## Ionisation energy, minimum direct gap and electron affinity of films that contain oxygen

The table below lists the ionisation energy, minimum direct gap and electron affinity of 11 films that contain oxygen, all calculated with HSE06@PBE in GPAW 26.7.0. The geometries were taken from an earlier relaxation with PBEsol.

```
crystal           crystal structure                   film  ionisation energy (eV)  minimum direct gap (eV)  electron affinity (eV)
TaNO(010)                    P2_1/c                  7.5 Å                   3.964                    1.724                     2.2
K2HgO2(100)                  I4/mmm                  7.8 Å                   4.098                    2.749                     1.3
Y2SO2(11-20)                  P-3m1                  5.6 Å                   4.995                    3.302                     1.7
Sr2InPO6(110)                 Fm-3m                  5.4 Å                   5.792                    3.501                     2.3
TeO2(010)                P2_12_12_1                  9.9 Å                   6.489                    4.141                     2.3
YAlO3(100)                     Pnma                 10.7 Å                   7.570                    5.235                     2.3
Lu2O3(0001)                   P-3m1                  5.6 Å                   7.934                    5.764                     2.5
PbCO3(010)                        –  8 Å, O at the surface                   7.958                    5.123                     2.8
Si2SO3(0001)                      –  7 Å, S at the surface                   7.978                    4.196                     3.8
Li2TaNbO6(11-20)                R-3                  5.2 Å                   8.099                    5.345                     2.8
Al2O3(0001)                  P3_121                  5.5 Å                   8.252                    5.339                     3.0
```

The ionisation energy ranges from 3.964 eV for TaNO(010) to 8.252 eV for Al2O3(0001). On the whole, the ionisation energy is higher where the electron affinity is larger, although the trend is not strict. Not every pair follows this pattern. Although TaNO(010) has a larger electron affinity than K2HgO2(100), 2.2 eV versus 1.3 eV, its ionisation energy of 3.964 eV is lower than that of K2HgO2(100), which is 4.098 eV.